Band gaps of crystals that contain calcium

This table collects calculated band gaps for 15 crystals that contain calcium, obtained with HSE06 in the unnamed code. The structures were not relaxed with the method used here but with PBE. Unlike the other columns, the mean atomic mass is not calculated but taken from the formula.

| crystal | structure | band gap (eV) | mean atomic mass (u) |
|---|---|---|---|
| Ca3Mg3N4 | P2/m | 1.2 | 24.92 |
| SrCaScVO6 | I-4 | 2.8 | 31.96 |
| Ca2TiRuO6 | P4/mmm | 0.0 | 32.51 |
| Ca2TiRuO6 | I4/m | 0.0 | 32.51 |
| Ca2MgTeO6 | Fm-3m | 4.3 | 32.81 |
| CaLiAs | P-62m | 2.0 | 40.65 |
| SrCaRuO4 | I4mm | 0.0 | 41.82 |
| BaCaNb2O6 | P4/mmm | 0.0 | 45.92 |
| SrCaSn2O6 | P4/mmm | 2.9 | 46.11 |
| BaCaRu2O6 | Fm-3m | 0.0 | 47.55 |
| BaCaRuO4 | I4mm | 0.0 | 48.92 |
| Ba2CaMoO6 | I4/m | 3.5 | 50.67 |
| SrCaSi | Pnma | 0.9 | 51.93 |
| Ba2CaWO6 | I4/m | 4.3 | 59.46 |
| CaMnSe2 | I4_1/amd | 2.6 | 63.24 |

Averaged over the 5 crystals that contain ruthenium, the band gap is 0.0 eV. The remaining crystals average 2.4 eV. Within this table, the mean atomic mass cannot be read from the band gap.